Calculations with r2SCAN+SOC in the unnamed code have now been completed for 9 crystals that contain lead, and the table presents the resulting volume per atom and density.

| crystal | volume per atom (Å³) | density (g/cm³) |
|---|---|---|
| Ba2HfPbO6 (P4/mmm) | 15.1 | 8.315 |
| Si11Pb (P3m1) | 21.4 | 3.333 |
| InRuPb (Imma) | 22.5 | 10.426 |
| PtPbTeSe (P4/mmm) | 24.7 | 10.237 |
| Y2InPb5 (I4/mmm) | 27.9 | 9.875 |
| SnPbSe2 (P4/mmm) | 28.3 | 7.093 |
| ThPb2 (P4/nmm) | 31.0 | 11.533 |
| Cu2HgPbTe4 (I-42m) | 31.0 | 6.989 |
| LiCuHgPbTe4 (I-4) | 32.4 | 6.332 |

The values of volume per atom and density do not appear to be related in any systematic way here. Density equals the mean atomic mass over the volume per atom. When these are expressed in u and Å³, multiplication by 1.6605 converts the result to g/cm³.